Here 14 crystals that contain potassium are listed with formation energy, volume per atom and maximum atomic spin moment. These values were calculated in VASP with PBE. Unlike the other columns, the mean atomic mass follows directly from the formula.

| crystal | mean atomic mass (u) | formation energy (eV/atom) | volume per atom (Å³) | max. spin moment of an atom (μB) |
|---|---|---|---|---|
| K9Fe2Sn2 (Cmcm) | 54 | 0.306 | 44.4 | 2.85 |
| K2ReI6 (Fm-3m) | 114 | -0.749 | 42.4 | 2.32 |
| K7VSb4 (Pmn2_1) | 68 | -0.352 | 38.8 | 0.00 |
| K6Na3MnSb4 (P6_3/mmc) | 60 | -0.368 | 34.6 | 3.70 |
| K5NiAs2 (P6_3/mmc) | 51 | -0.291 | 34.0 | 0.63 |
| K3MnAs2 (Ibam) | 54 | -0.334 | 32.5 | 3.65 |
| K5NiP2 (P6_3/mmc) | 40 | -0.249 | 31.8 | 0.61 |
| K4NiAu6Pb2 (R-3m) | 139 | -0.210 | 31.2 | 0.00 |
| KVSb4 (Pnma) | 96 | -0.018 | 30.3 | 1.50 |
| K2ReCl6 (Fm-3m) | 53 | -1.304 | 28.3 | 2.34 |
| K2MgMn4Sn3 (I4/mmm) | 68 | 0.089 | 24.8 | 3.62 |
| K4Co8Sn (C2/m) | 57 | 0.582 | 21.6 | 1.82 |
| K2MgNi4Ge3 (I4/mmm) | 56 | -0.178 | 19.7 | 0.00 |
| KAl2MoF6 (Fm-3m) | 30 | -1.827 | 18.8 | 2.50 |

Across this table, knowing the maximum atomic spin moment of a crystal says little about its mean atomic mass. Compare K2ReI6 and K2ReCl6. Their maximum atomic spin moment is almost equal: 2.32 μB and 2.34 μB. Their mean atomic mass is not: 114 u and 53 u. Crystals that contain manganese number 3. Their maximum atomic spin moment averages 3.66 μB. The rest average 1.32 μB.